### The minimum direct gaps of crystals that contain zinc

Using Quantum ESPRESSO and the AM05 method, we computed the minimum direct gaps for 16 crystals that contain zinc, and the table gathers them in one place. The atomic positions and cell shapes come from an earlier relaxation with PBEsol, a different method from the one used for the values themselves. The mean atomic mass in the table is not a result of the calculations. It follows directly from the chemical formula.

| crystal | mean atomic mass (u) | minimum direct gap (eV) |
|---|---|---|
| MgZn2Te3 (I-4m2) | 89.64 | 1.5 |
| Zn5Se4S (R3m) | 67.48 | 1.3 |
| MgZnAl4O8 (F-43m) | 23.26 | 4.4 |
| MgZnTe2 (R3m) | 86.22 | 1.4 |
| Zn3BeO4 (I-42m) | 33.64 | 1.6 |
| MgZnO2 (P3m1) | 30.42 | 1.8 |
| Mg3ZnO4 (R-3m) | 25.29 | 3.3 |
| Mg5ZnO6 (C2/m) | 23.57 | 3.6 |
| MgZnCdSe3 (P3m1) | 73.17 | 1.0 |
| Mg3ZnSe4 (R-3m) | 56.77 | 1.2 |
| Zn2CdSeS2 (I-4m2) | 64.38 | 1.3 |
| ZnCdSeS (P3m1) | 72.21 | 1.1 |
| Zn2CdS3 (I-4m2) | 56.56 | 1.6 |
| ZnCdSe2 (P3m1) | 83.93 | 0.7 |
| MgZn2O3 (I-4m2) | 33.84 | 1.5 |
| Zn2CdHgS4 (P3m1) | 71.50 | 0.8 |

Of all the crystals in the table, MgZnAl4O8 has the largest minimum direct gap, at 4.4 eV, and ZnCdSe2 has the smallest, at 0.7 eV. On the whole, the mean atomic mass and the minimum direct gap move in opposite directions: where the mean atomic mass is higher, the minimum direct gap is usually smaller. The tendency does not hold everywhere. Compared with Zn2CdHgS4, MgZn2Te3 has a higher mean atomic mass (89.64 u against 71.50 u) but a larger minimum direct gap (1.5 eV against 0.8 eV). Of the crystals in the table, 6 contain oxygen. Their mean minimum direct gap is 2.7 eV, against 1.2 eV for the others.